The following table holds electron affinity, ionisation energy and minimum direct gap of 8 sheets that contain selenium, as computed with PBEsol in VASP. The structures come from an earlier relaxation with PBE, a different method from the one used here.

| crystal | electron affinity (eV) | ionisation energy (eV) | minimum direct gap (eV) |
|---|---|---|---|
| Sn2Se3S | 5.33 | 6.079 | 0.8 |
| GeSnSe4 | 5.62 | 5.839 | 0.4 |
| Hf4Se7S | 5.07 | 5.646 | 0.6 |
| HfPtSe4 | 4.62 | 5.545 | 0.9 |
| WMoSe2S2 | 4.03 | 5.514 | 1.5 |
| WMoSe4 | 3.82 | 5.282 | 1.5 |
| BiSbTe2Se | 4.62 | 5.252 | 1.0 |
| InSbTe2Se | 4.98 | 5.088 | 0.6 |

The electron affinity and the minimum direct gap tend to move in opposite directions: a larger electron affinity usually comes with a smaller minimum direct gap. Not every pair follows the pattern. For Sn2Se3S and InSbTe2Se, the electron affinities are 5.33 eV and 4.98 eV, so Sn2Se3S has the larger electron affinity, yet the minimum direct gaps are 0.8 eV and 0.6 eV, and the minimum direct gap of Sn2Se3S is the larger one.